Computed values of gap between filled and empty levels and maximum atomic spin moment for point defects in crystals that contain magnesium

The following table gives 9 point defects in crystals that contain magnesium together with their gap between filled and empty levels and maximum atomic spin moment, as obtained from LDA calculations run in CP2K. The structures themselves come from an earlier relaxation with r2SCAN, not from the method used for the properties.

```
crystal   crystal structure                                      defect  gap between filled and empty levels (eV)  max. spin moment of an atom (μB)
MgO2                   Pa-3                   B-doped, cell of 48 atoms                                     0.000                             0.151
MgNiO3                  R-3            H interstitial, cell of 41 atoms                                     0.523                             0.708
Mg5ZnO6                C2/m  Mg vacancy (site 3 of 3), cell of 23 atoms                                     0.000                             0.297
MgSe                    R3m                   P-doped, cell of 24 atoms                                     0.000                             0.643
Mg6NiO8               Fm-3m           Mg interstitial, cell of 31 atoms                                     0.099                             0.778
MgGa2O4                Imma                  Zn-doped, cell of 56 atoms                                     0.000                             0.156
MgZnO2                 P3m1                   N-doped, cell of 36 atoms                                     0.072                             0.662
MgSiN2                I-42d          Si-on-N antisite, cell of 32 atoms                                     0.000                             0.661
MgZrTiO5               Amm2                                        5% N                                     0.474                             0.787
```

Crystals with a larger maximum atomic spin moment tend to have a larger gap between filled and empty levels as well, although the trend is not strict. One exception is worth pointing out: the Mg interstitial in Mg6NiO8 has a larger maximum atomic spin moment than the H interstitial in MgNiO3 (0.778 μB against 0.708 μB), but its gap between filled and empty levels is smaller, 0.099 eV compared with 0.523 eV. In maximum atomic spin moment, the Mg interstitial in Mg6NiO8 and MgZrTiO5 with 5% N hardly differ (0.778 μB and 0.787 μB). In gap between filled and empty levels, on the other hand, they are clearly different (0.099 eV and 0.474 eV).